# Lattice parameter c and volume per atom of crystals of space group Fmm2

Listed here are 10 crystals of space group Fmm2 together with their lattice parameter c and volume per atom, which were obtained from BEEF-vdW calculations in VASP 6.6.1. The mean atomic mass is not a calculated result but follows directly from the chemical formula.

| crystal | mean atomic mass (u) | c (Å) | volume per atom (Å³) |
|---|---|---|---|
| TiTa3Si2 | 108 | 8.713 | 16.015 |
| Ta3NbSi2 | 115 | 8.762 | 16.263 |
| HfTa3Si2 | 130 | 8.805 | 16.733 |
| ZrTa3Si2 | 115 | 8.822 | 16.894 |
| Pb2SeS3 | 98 | 8.935 | 25.758 |
| Pb2Se3S | 114 | 9.173 | 27.663 |
| AlCu2Sn3 | 85 | 9.453 | 20.255 |
| TiZnCu2Se2S2 | 58 | 11.024 | 21.348 |
| ZnCu2SnSe2S2 | 67 | 11.377 | 22.663 |
| ZnCu2PbSe2S2 | 78 | 11.386 | 23.599 |

There is a general tendency for the mean atomic mass to be lower where the lattice parameter c is larger. An exception is ZrTa3Si2: its lattice parameter c (8.822 Å) is larger than that of TiTa3Si2 (8.713 Å), yet its mean atomic mass, 115 u, is higher than that of TiTa3Si2 (108 u). The tendency is also broken by ZnCu2PbSe2S2 and TiZnCu2Se2S2, since ZnCu2PbSe2S2, despite its larger lattice parameter c (11.386 Å, compared with 11.024 Å for TiZnCu2Se2S2), has a mean atomic mass of 78 u, which is higher than the 58 u of TiZnCu2Se2S2. The series TiTa3Si2 8.713 Å, ZrTa3Si2 8.822 Å, HfTa3Si2 8.805 Å shows no consistent rise or fall of the lattice parameter c as one element is exchanged for those below it in its group. The smallest lattice parameter c is found for TiTa3Si2 (8.713 Å), the largest lattice parameter c for ZnCu2PbSe2S2 (11.386 Å). The 3 crystals that contain zinc have a mean lattice parameter c of 11.262 Å, compared with 8.952 Å for the rest. Whether each of these crystals can actually be made is not shown by such calculations. Some are known only on paper.